The table lists 8 point defects in crystals that contain magnesium with their distance to the site's neighbours and change in volume per atom. We calculate all values with rSCAN in VASP 6.6.1.

| crystal | crystal structure | defect | mean distance to neighbours (Å) | change in volume (%) |
|---|---|---|---|---|
| Mg | fcc | Au-doped, cell of 27 atoms | 3.067 | -2.75 |
| Mg3PbTe2Se2 | R3m | Ag-doped, cell of 32 atoms | 2.913 | 0.03 |
| MgCd6Te6Se | Cm | 16.7% In | 2.834 | 2.27 |
| Mg2ZnCdS4 | R-3m | 6.25% Cl | 2.779 | 1.09 |
| Mg3P2 | Ia-3 | As-doped, cell of 40 atoms | 2.628 | 0.55 |
| Mg3GaInO6 | R3m | P-doped, cell of 33 atoms | 2.414 | 4.63 |
| MgO | rock salt | 12.5% Bi | 2.360 | 15.73 |
| MgZn3Cd2O6 | P3m1 | Ag-doped, cell of 36 atoms | 2.239 | 1.65 |

Crystals with a larger distance to the site's neighbours mostly have a smaller change in volume per atom. An exception is MgCd6Te6Se with 16.7% In against As-doped Mg3P2: MgCd6Te6Se with 16.7% In has the larger distance to the site's neighbours of the two (2.834 Å against 2.628 Å), yet its change in volume per atom of 2.27 % is larger than that of As-doped Mg3P2 (0.55 %). Another exception comes from P-doped Mg3GaInO6 and Ag-doped MgZn3Cd2O6. The distance to the site's neighbours of P-doped Mg3GaInO6 is 2.414 Å, and that of Ag-doped MgZn3Cd2O6 is 2.239 Å. So P-doped Mg3GaInO6 has the larger distance to the site's neighbours. Still, its change in volume per atom of 4.63 % is larger than the 1.65 % of Ag-doped MgZn3Cd2O6. Group the crystals. Those that contain oxygen (3 of them) average 7.34 % in change in volume per atom. The remaining ones average 0.24 %.